This section treats 14 crystals of space group I4mm. The table gives their maximum zone-centre phonon frequency without LO shift and formation energy, each computed with MACE-MPA-0 in MACE.

```
crystal,"max. phonon at Γ, no LO shift (cm⁻¹)",formation energy (eV/atom)
Sr3HfTiO7,701.76,-3.318
Sr2CaTi2O7,701.42,-3.237
SrTi2PbO6,793.45,-2.884
RbScTiO4,886.21,-2.798
ZrHfPb2O6,767.13,-2.654
Ca4BiAsO,332.50,-1.655
BaPb3O4,449.92,-1.582
Hf2NbCN2,536.76,-1.343
GePb3O4,460.14,-1.257
Ca4SnAs,212.21,-0.730
TiAlCo,295.22,-0.438
ScGaInSb3,217.27,-0.263
AlCuAg,230.36,-0.104
AlCoAg,268.87,-0.077
```

The formation energy spans a range from -3.318 eV/atom for Sr3HfTiO7 to -0.077 eV/atom for AlCoAg. Crystals with a higher maximum zone-centre phonon frequency without LO shift mostly have a lower formation energy.

Compare RbScTiO4 with Sr3HfTiO7. The maximum zone-centre phonon frequency without LO shift of RbScTiO4 is higher (886.21 cm⁻¹ against 701.76 cm⁻¹), while its formation energy is higher (-2.798 eV/atom against -3.318 eV/atom). Averaged over the 3 crystals that contain strontium, the formation energy is -3.146 eV/atom. For the rest of the table it is -1.173 eV/atom.